### The formation energy, mean nearest-neighbour distance and band gap of crystals that contain gallium

Below, the formation energy, mean nearest-neighbour distance and band gap of 15 crystals that contain gallium are shown. These values were obtained from r2SCAN+D3(BJ) calculations in VASP. The mean atomic mass was not calculated here. It is given by the chemical formula alone. It cannot be concluded from calculations of this kind that every crystal listed can be made. Some of them exist only on paper.

| crystal | structure | formation energy (eV/atom) | mean nearest-neighbour distance (Å) | mean atomic mass (u) | band gap (eV) |
|---|---|---|---|---|---|
| Ga4In2Se9 | C2/m | -0.561 | 2.56 | 81.3 | 0.00 |
| GaAgO2 | P4/mmm | -0.875 | 2.06 | 52.4 | 0.00 |
| GaTlTeSe | P-6m2 | -0.330 | 2.63 | 120.2 | 0.00 |
| Ga2CuSiO6 | P-6m2 | -1.825 | 1.80 | 32.7 | 0.00 |
| GaInTeSe2 | P3m1 | -0.454 | 2.71 | 94.0 | 0.00 |
| GaSbTe2Se | R3m | -0.237 | 2.83 | 105.1 | 0.00 |
| Ga4PN3 | P-6m2 | 0.234 | 1.96 | 44.0 | 0.52 |
| Ga3SbTe4Se2 | Pm | -0.290 | 2.61 | 99.9 | 0.55 |
| GaInTe2 | P3m1 | -0.415 | 2.68 | 109.9 | 0.62 |
| Al4Ga2In2Te3Se5 | Pm | -0.603 | 2.51 | 78.4 | 1.24 |
| GaN5O14 | I-4 | -0.421 | 1.27 | 18.2 | 2.04 |
| GaN | P4_2/mnm | -0.665 | 1.91 | 41.9 | 2.35 |
| ZnGa2S4 | I-42m | -0.941 | 2.29 | 47.6 | 2.56 |
| GaAlN2 | Cmmm | -1.174 | 1.88 | 31.2 | 3.45 |
| GaB5N6 | P-62m | -1.092 | 1.49 | 17.3 | 4.44 |

Of all entries, the mean nearest-neighbour distance of GaSbTe2Se is largest (2.83 Å). That of GaN5O14 is smallest (1.27 Å). The mean atomic mass and the mean nearest-neighbour distance tend to rise together. A higher mean atomic mass is mostly found with a larger mean nearest-neighbour distance. GaTlTeSe is an exception. Its mean atomic mass is higher than that of GaInTeSe2 (120.2 u against 94.0 u). Yet its mean nearest-neighbour distance, 2.63 Å, is smaller than that of GaInTeSe2, 2.71 Å.